### Computed density, elastic constant C13 and formation energy of crystals that contain cadmium

We calculated the density, elastic constant C13 and formation energy of 6 crystals that contain cadmium with PBEsol. The runs were done in ABINIT 10.8.3. The table below collects the results.

| crystal | density (g/cm³) | C13 (GPa) | formation energy (eV/atom) |
|---|---|---|---|
| Zn3CdSeS3 (P3m1) | 4.71 | 44.3 | -0.72 |
| AlGaCdS4 (I-4) | 3.61 | 32.8 | -0.84 |
| Zn2CdSe2S (I-4m2) | 5.21 | 54.4 | -0.66 |
| Zn2CdTeS2 (P3m1) | 5.03 | 38.9 | -0.56 |
| CdPbSe2 (R-3m) | 7.86 | 48.9 | -0.50 |
| CdMoSiO6 (P312) | 5.50 | 77.2 | -2.03 |

In most cases, the crystals with a higher elastic constant C13 also have a higher density. Zn3CdSeS3 and Zn2CdTeS2 run against this trend. Zn3CdSeS3 has the higher elastic constant C13 (44.3 GPa against 38.9 GPa). Yet its density is lower (4.71 g/cm³ against 5.03 g/cm³). The elastic constant C13 spans from 32.8 GPa for AlGaCdS4 to 77.2 GPa for CdMoSiO6.